Crystals that contain scandium: maximum atomic spin moment, band gap, formation energy and degree of spin polarisation near the Fermi level

This section collects maximum atomic spin moment, band gap, formation energy and degree of spin polarisation near the Fermi level for 6 crystals that contain scandium. The values are results of PBE calculations carried out with VASP.

| crystal | structure | max. spin moment of an atom (μB) | band gap (eV) | formation energy (eV/atom) | degree of spin polarisation (%) |
|---|---|---|---|---|---|
| ScFeAu2O4 | P-3m1 | 4.0 | 0.0 | -1.4671 | 12.0 |
| ScMnBi2O6 | R3 | 3.6 | 0.0 | -1.8617 | 100.0 |
| Sc2MnFeO6 | Fm-3m | 2.8 | 0.0 | -1.9611 | 40.4 |
| ScFe2CuS4 | P4/mmm | 2.0 | 0.0 | -0.4513 | 9.2 |
| ScNbFe4 | F-43m | 1.8 | 0.0 | -0.2080 | 14.9 |
| ScTaCo2 | P4/mmm | 1.0 | 0.0 | -0.2704 | 25.0 |

There is a general tendency for the maximum atomic spin moment to be smaller in crystals whose formation energy is higher. Not every pair follows the rule. For ScFeAu2O4 the formation energy is -1.4671 eV/atom and for Sc2MnFeO6 it is -1.9611 eV/atom, yet the maximum atomic spin moment of ScFeAu2O4 (4.0 μB) is larger than that of Sc2MnFeO6 (2.8 μB). The formation energy ranges from -1.9611 eV/atom for Sc2MnFeO6 to -0.2080 eV/atom for ScNbFe4. If the table is split into the 3 crystals that contain oxygen and the remainder, the mean formation energy is -1.7633 eV/atom in the first group and -0.3099 eV/atom in the second.